The following table gives calculated net spin moments per atom for 9 crystals of space group P4/mmm. The calculations used SCAN and were carried out with VASP. Prior to these calculations, all structures had been relaxed using r2SCAN. The column of mean atomic mass is computed from composition, not from the calculations.

```
crystal     mean atomic mass (u)  net moment per atom (μB)
RbCoF3                     40.28                     0.000
Ti3CrN4                    31.45                     0.055
Sr2TiVO6                   37.00                     0.100
Sr2TaRuO6                  55.33                     0.105
Hf3CrN4                    80.44                     0.357
KLaRu2O6                   47.61                     0.400
Mn4Al5Co                   41.36                     1.053
CoPt                      127.01                     1.206
AlGaFe2Co4                 55.52                     1.253
```

Within the table, the net spin moment per atom is largest for AlGaFe2Co4, at 1.253 μB, and smallest for RbCoF3, at 0.000 μB. The mean atomic mass and the net spin moment per atom broadly increase together: where the mean atomic mass is higher, the net spin moment per atom is usually larger. Sr2TaRuO6 and Mn4Al5Co run against the tendency: with a mean atomic mass of 55.33 u against 41.36 u, Sr2TaRuO6 has the higher mean atomic mass, whereas its net spin moment per atom, 0.105 μB against 1.053 μB, is smaller. Sr2TaRuO6 and AlGaFe2Co4 have nearly the same mean atomic mass (55.33 u and 55.52 u) but clearly different values of the net spin moment per atom (0.105 μB and 1.253 μB).